## Mean nearest-neighbour distance and surface energy of films that contain arsenic

The mean nearest-neighbour distance and surface energy below are computed values. We got them with PET-OMat-S in UPET, for 9 films that contain arsenic.

\begin{tabular}{lrrrr}
\hline
crystal & crystal structure & film & mean nearest-neighbour distance (Å) & surface energy (J/m²) \\
\hline
CoAgAs4(010) & P2\_1/c & 6.0 Å & 2.3354 & 0.428 \\
NiAsSe(001) & P2\_13 & 8.8 Å & 2.3711 & 0.445 \\
Al2GaAs2P(100) & Imm2 & 9.9 Å & 2.4167 & 0.711 \\
In4AsP2N(11-20) & R3m & 10.1 Å & 2.4224 & 0.373 \\
Ga2InAs3(11-20) & P3m1 & 6.2 Å & 2.5084 & 0.507 \\
ZnInAsTe(11-20) & R3m & 4.3 Å & 2.5332 & 0.287 \\
BaMn2As2(101) & I4/mmm & 11.2 Å & 2.5598 & 0.798 \\
SrPdPtAs2(110) & P4/nmm & 6.6 Å & 2.6395 & 0.654 \\
GaIn4Sb3As2(11-20) & R3m & 6.8 Å & 2.7034 & 0.352 \\
\hline
\end{tabular}

Which crystal has the highest surface energy? That's BaMn2As2(101), at 0.798 J/m². The lowest belongs to ZnInAsTe(11-20), at 0.287 J/m². Compare the surface energy with the mean nearest-neighbour distance. There's no clear pattern in this table.